## Comparing transverse speed of sound, density, formation energy and mean nearest-neighbour distance among crystals that contain lanthanum

The table below lists the transverse speed of sound, density, formation energy and mean nearest-neighbour distance of 7 crystals that contain lanthanum. All values were calculated with PBEsol in Quantum ESPRESSO.

| crystal | transverse speed of sound (km/s) | density (g/cm³) | formation energy (eV/atom) | mean nearest-neighbour distance (Å) |
|---|---|---|---|---|
| LaCN2F (Cmcm) | 2.81 | 5.1 | -1.7605 | 1.7571 |
| La6AlInN2 (Fm-3m) | 2.64 | 6.5 | -0.8777 | 2.7299 |
| La2O3 (R-3c) | 2.57 | 6.3 | -3.4316 | 2.3878 |
| La3ScN (Pm-3m) | 2.41 | 6.0 | -0.5380 | 2.7571 |
| LaCl3 (P6_3/m) | 2.18 | 3.9 | -2.5145 | 2.9183 |
| NaLi2LaBi2 (P-3m1) | 2.12 | 6.5 | -0.7272 | 2.9630 |
| K3La2YTe6 (C2/m) | 1.85 | 4.7 | -1.4246 | 3.1999 |

There is a general tendency for the transverse speed of sound to be lower where the mean nearest-neighbour distance is larger. Not every crystal fits this picture. For La6AlInN2 the mean nearest-neighbour distance is 2.7299 Å, which is larger than the 2.3878 Å of La2O3, but for La2O3 the transverse speed of sound is 2.57 km/s, and that of La6AlInN2, 2.64 km/s, is higher. If we separate the 3 crystals that contain nitrogen from the rest, we find an average transverse speed of sound of 2.62 km/s for this group and 2.18 km/s for the remaining crystals.